**Density of states near the Fermi level and work function computed for films that contain copper**

I calculated the density of states near the Fermi level and work function of 7 films that contain copper with PBE, using PySCF, and the values are collected in the table below. I should mention that the geometries were relaxed beforehand with PBEsol.

| crystal | crystal structure | film | DOS within 0.2 eV of the Fermi level (states/eV per atom) | work function (eV) |
|---|---|---|---|---|
| AlCu(11-20) | – | 10 Å, Al at the surface | 0.29 | 4.026 |
| Al4Cu(001) | I4/m | 7.9 Å | 0.30 | 4.244 |
| CuAu2(0001) | P-3m1 | 6.6 Å | 0.31 | 4.820 |
| Cu3Sn(100) | Pmmn | 6.4 Å | 0.37 | 4.688 |
| Co3Cu2Si4(111) | – | 9 Å, Cu at the surface | 0.37 | 4.369 |
| Al5Cu7Sn2(11-20) | – | 10 Å, Sn at the surface | 0.22 | 4.224 |
| CuSn(11-20) | NiAs type | 4.1 Å | 0.53 | 4.588 |

There is a loose tendency for crystals with a larger work function to have a higher density of states near the Fermi level too. Compare CuAu2(0001) with CuSn(11-20). The work function of CuAu2(0001) is 4.820 eV, that of CuSn(11-20) 4.588 eV, but the density of states near the Fermi level of CuAu2(0001), 0.31 states/eV per atom, is lower than that of CuSn(11-20), 0.53 states/eV per atom. Among the 3 crystals that contain aluminium, the mean density of states near the Fermi level is 0.27 states/eV per atom, compared with 0.40 states/eV per atom for the remaining ones. Of all the crystals here, CuSn(11-20) has the highest density of states near the Fermi level, 0.53 states/eV per atom, and Al5Cu7Sn2(11-20) the lowest density of states near the Fermi level, 0.22 states/eV per atom.